### Calculated volume per atom and density of crystals that contain cobalt

Calculated values of volume per atom and density for 15 crystals that contain cobalt follow. Method: r2SCAN. Program: unnamed code.

\begin{tabular}{lrrr}
\hline
crystal & structure & volume per atom (Å³) & density (g/cm³) \\
\hline
TiCoF6 & Fm-3m & 14.446 & 3.172 \\
CoNiIrSi6 & Imm2 & 13.493 & 6.541 \\
TaAlCoCu & P4mm & 13.124 & 10.451 \\
Al5CoRu4 & P4/mmm & 12.917 & 7.689 \\
Co2Ni2Si7Ge & Fmm2 & 12.896 & 5.413 \\
Mn2AlCo & F-43m & 12.878 & 6.311 \\
Al4CoRu3 & Im-3m & 12.848 & 7.594 \\
TiAlCoCu & P4mm & 12.778 & 6.411 \\
Co5Pd3Si8 & Cm & 12.703 & 6.851 \\
Fe2Co3Ni2Pt & Pmmm & 11.615 & 10.739 \\
MnCoNiW & Fmmm & 11.613 & 12.740 \\
ZrCoO3 & R-3 & 11.568 & 5.689 \\
MnCo2Ge & Heusler & 11.486 & 8.870 \\
Cr2CoO4 & spinel & 10.383 & 5.184 \\
Co2Si & P6\_3/mmc & 10.332 & 7.819 \\
\hline
\end{tabular}

TiCoF6 has the largest volume per atom in the table (14.446 Å³), and Co2Si has the smallest volume per atom (10.332 Å³). Across these crystals, the density does not follow the volume per atom in any clear way. The density follows from the mean atomic mass (u) over the volume per atom (Å³), times 1.6605 for g/cm³. Similar volume per atom, different density: MnCoNiW with 11.613 Å³ and 12.740 g/cm³, ZrCoO3 with 11.568 Å³ and 5.689 g/cm³.

Whether each crystal can actually be made is not settled by these calculations. Some are known only on paper.